## Notes on crystals of space group R-3 that contain silver: lattice parameter a and band gap

Below you find the lattice parameter a and band gap for 6 crystals of space group R-3 that contain silver. The numbers are calculated values. We used PBEsol in GPAW. The column for mean atomic mass needs no calculation. The formula gives it directly.

| crystal | a (Å) | band gap (eV) | mean atomic mass (u) |
|---|---|---|---|
| AlAgGe2O6 | 4.952 | 1.87 | 37.61 |
| Al6Ag | 7.552 | 0.00 | 38.54 |
| ScAgGe2O6 | 5.129 | 1.81 | 39.41 |
| InAgGe2O6 | 5.176 | 1.04 | 46.39 |
| TlAgGe2O6 | 5.240 | 0.44 | 55.35 |
| TaAg2SbO6 | 5.479 | 1.67 | 61.44 |

Of all crystals here, AlAgGe2O6 has the largest band gap: 1.87 eV. Al6Ag has the smallest band gap: 0.00 eV. The band gap and the lattice parameter a mostly move in opposite directions here. Where the band gap is larger, the lattice parameter a is usually smaller. TaAg2SbO6 and InAgGe2O6 break the pattern. TaAg2SbO6 has the larger band gap, at 1.67 eV against 1.04 eV. Its lattice parameter a, 5.479 Å, is larger than the 5.176 Å of InAgGe2O6.